### C-axis product of resistivity and mean free path and c-axis Drude plasma energy for a set of crystals of space group I4/mmm

The table below lists c-axis product of resistivity and mean free path and c-axis Drude plasma energy for 16 crystals of space group I4/mmm. All values were calculated with r2SCAN in the unnamed code.

```
crystal	c-axis product of resistivity and mean free path (×10⁻¹⁶ Ω m²)	c-axis Drude plasma energy (eV)
Pt2Rh	3.853	7.93
Cu3Pd	7.801	7.70
Al4Ag	10.940	7.36
YB2	6.598	6.88
NiCu2	8.577	6.14
Hf3C2N	14.355	5.64
Ti3C2N	11.750	5.37
Zr3C2N	14.678	5.29
ZrGa3	16.509	4.94
Ti2VC3	11.081	4.89
TiMoGe	12.488	4.27
ScCu3	19.613	3.75
CsS2	10.891	3.29
Ti2Cu	21.375	3.25
BaNi2P2	24.774	3.21
Hf2Cu	28.108	2.96
```

- Hf2Cu shows the largest c-axis product of resistivity and mean free path in the table, at 28.108 ×10⁻¹⁶ Ω m², while Pt2Rh shows the smallest, at 3.853 ×10⁻¹⁶ Ω m².
- The c-axis Drude plasma energy and the c-axis product of resistivity and mean free path broadly move in opposite directions: where the c-axis Drude plasma energy is higher, the c-axis product of resistivity and mean free path is mostly smaller.
- An exception appears for Hf3C2N and CsS2, where Hf3C2N has the higher c-axis Drude plasma energy (5.64 eV against 3.29 eV) but a larger c-axis product of resistivity and mean free path (14.355 ×10⁻¹⁶ Ω m² against 10.891 ×10⁻¹⁶ Ω m²).